Calculated mean nearest-neighbour distance and density of states near the Fermi level of crystals of space group I4mm

The table lists the mean nearest-neighbour distance and density of states near the Fermi level of 10 crystals of space group I4mm, calculated with LDA in VASP 6.6.1. Mean atomic masses follow from the composition and are not outputs of the calculations.

\begin{tabular}{lrrr}
\hline
crystal & mean nearest-neighbour distance (Å) & DOS within 0.2 eV of the Fermi level (states/eV per atom) & mean atomic mass (u) \\
\hline
BaVZnO4 & 2.003 & 0.40 & 45 \\
Ti2NbC2N & 2.101 & 0.34 & 38 \\
TiTaNbC3 & 2.151 & 0.32 & 60 \\
Zr2Hf2TiN5 & 2.176 & 0.36 & 66 \\
Ni6SbS2 & 2.249 & 0.78 & 60 \\
Ni6SbSe2 & 2.369 & 0.78 & 70 \\
TiNiCu & 2.493 & 0.48 & 57 \\
LaRuSi3 & 2.494 & 0.36 & 65 \\
Ni6SbTe2 & 2.500 & 0.67 & 81 \\
LaIrGe3 & 2.570 & 0.31 & 110 \\
\hline
\end{tabular}

TiNiCu and Ni6SbTe2 have nearly the same mean nearest-neighbour distance (2.493 Å and 2.500 Å) but clearly different densities of states near the Fermi level (0.48 states/eV per atom and 0.67 states/eV per atom). No consistent trend connects the mean nearest-neighbour distance with the density of states near the Fermi level here.